The table lists volume per atom and band gap for 6 crystals of space group C2/m, all calculated with rSCAN in GPAW.

| crystal | volume per atom (Å³) | band gap (eV) |
|---|---|---|
| CuH4Cl2O2 | 12.37 | 0.884 |
| CsLaNi4As4 | 19.65 | 0.000 |
| MgH4Cl2O2 | 12.51 | 6.110 |
| CoH4Cl2O2 | 11.84 | 1.552 |
| Al2WMo | 15.15 | 0.000 |
| CsYNi4As4 | 20.75 | 0.000 |

Sorting by band gap roughly reverses the order by volume per atom, with a larger band gap usually meaning a smaller volume per atom. Not every pair follows the tendency. The band gap of MgH4Cl2O2 is larger than that of CuH4Cl2O2 (6.110 eV versus 0.884 eV), while its volume per atom of 12.51 Å³ is larger than the 12.37 Å³ of CuH4Cl2O2.

Mean volume per atom: 12.24 Å³ for the 3 crystals that contain chlorine, 18.52 Å³ for all others. Looking down the volume per atom column, the values run from 11.84 Å³ for CoH4Cl2O2 to 20.75 Å³ for CsYNi4As4.